Calculated minimum direct gap and volume per atom of crystals that contain lanthanum

For 12 crystals that contain lanthanum, the table shows minimum direct gap and volume per atom. These are results of r2SCAN calculations run in VASP 6.6.1.

| crystal | minimum direct gap (eV) | volume per atom (Å³) |
|---|---|---|
| LaCrSe3 (R-3c) | 0.25 | 23.5 |
| La3SiI5 (P-1) | 0.53 | 42.6 |
| LaTiNO2 (I2_12_12_1) | 1.67 | 12.3 |
| KLaTi2O6 (Fm-3m) | 2.20 | 11.9 |
| LaScO3 (P-6m2) | 2.41 | 18.7 |
| LaYIn2O6 (P4/mmm) | 2.44 | 13.9 |
| NaLaTe2 (R-3m) | 2.52 | 34.8 |
| LaCN2F (Cmcm) | 3.13 | 13.2 |
| La2YSc3O9 (P3m1) | 3.59 | 13.2 |
| K2LaAgCl6 (Fm-3m) | 4.03 | 32.1 |
| LaBrCl2 (Pm) | 4.10 | 28.3 |
| KLaO2 (R-3m) | 4.25 | 18.6 |

The smallest volume per atom is that of KLaTi2O6, 11.9 Å³. The largest is that of La3SiI5, 42.6 Å³. In this set, the volume per atom does not follow the minimum direct gap in any clear way. Mean volume per atom: 14.8 Å³ for the 6 crystals that contain oxygen, 29.1 Å³ for the rest.